Runs in GPAW with PBE gave the shear modulus and density of the 10 crystals of two elements listed in the table.

| crystal | structure | shear modulus (GPa) | density (g/cm³) |
|---|---|---|---|
| CuCl | rock salt | 4 | 4.821 |
| Hg2Pt | antifluorite | 12 | 14.294 |
| NaGe2 | CdI2 type | 15 | 3.817 |
| In2Au | antifluorite | 18 | 9.533 |
| Ga2S3 | Cc | 21 | 3.400 |
| ZnAg3 | Cu3Au type | 27 | 9.468 |
| GaAs | wurtzite | 39 | 5.008 |
| ScSi3 | Cu3Au type | 44 | 3.436 |
| HfO2 | I4_1/amd | 49 | 8.108 |
| CoSi2 | fluorite | 64 | 4.931 |

The density and the shear modulus did not follow each other in any clear way here. The highest shear modulus in the table was found for CoSi2, at 64 GPa. The lowest shear modulus was that of CuCl, at 4 GPa.